# Crystals of space group Cm: formation energy, mean nearest-neighbour distance and density

The table below lists the formation energy, mean nearest-neighbour distance and density of 10 crystals of space group Cm, all of which were calculated with PBEsol in SIESTA.

| crystal | formation energy (eV/atom) | mean nearest-neighbour distance (Å) | density (g/cm³) |
|---|---|---|---|
| Ge2Sb2Te4Se | -0.091 | 2.819 | 6.2 |
| ZrHf5C5N | -1.273 | 2.288 | 12.0 |
| Zn2Hg3Te4Se | -0.181 | 2.666 | 7.0 |
| AlGaIn2SbAs3 | -0.190 | 2.557 | 5.1 |
| Mg2CuGeO4 | -1.777 | 2.037 | 5.0 |
| TaNb2Al7Ni2 | -0.277 | 2.646 | 6.3 |
| Si3Ge4Sn3 | 0.081 | 2.509 | 4.7 |
| GeSn2C | 0.580 | 2.329 | 6.1 |
| Cu4AgRh | 0.132 | 2.534 | 10.1 |
| HfCrAs4 | -0.390 | 2.567 | 8.5 |

The two ends of the range of mean nearest-neighbour distance are Ge2Sb2Te4Se, with the largest mean nearest-neighbour distance of 2.819 Å, and Mg2CuGeO4, with the smallest mean nearest-neighbour distance of 2.037 Å. Comparing the formation energy with the mean nearest-neighbour distance, no clear relation between the two can be seen for these crystals.